### Computed lattice parameter a, Poisson's ratio and density, crystals with the Heusler structure that contain nickel

Calculations with r2SCAN in the unnamed plane-wave code gave the lattice parameter a, Poisson's ratio and density shown below for 9 crystals with the Heusler structure that contain nickel.

```
crystal,a (Å),Poisson's ratio,density (g/cm³)
NbNiMo2,6.21,0.402,9.53
Ni2AuSn,6.13,0.417,12.47
MnNi2Sb,6.03,0.408,8.91
AlNi2W,5.86,0.383,10.82
AlNi2Mo,5.86,0.389,7.93
TiZnNi2,5.81,0.355,7.80
MnNi2Ge,5.77,0.405,8.48
AlGaNi2,5.74,0.338,7.53
ZnNi2Si,5.62,0.378,7.87
```

- The density ranges from 7.53 g/cm³ for AlGaNi2 to 12.47 g/cm³ for Ni2AuSn.
- The density and the Poisson's ratio tend to rise together. Where the density is higher, the Poisson's ratio is mostly higher.
- The tendency does not hold for AlNi2W and MnNi2Ge. Although AlNi2W has the higher density, 10.82 g/cm³ against 8.48 g/cm³, its Poisson's ratio of 0.383 is lower than the 0.405 of MnNi2Ge.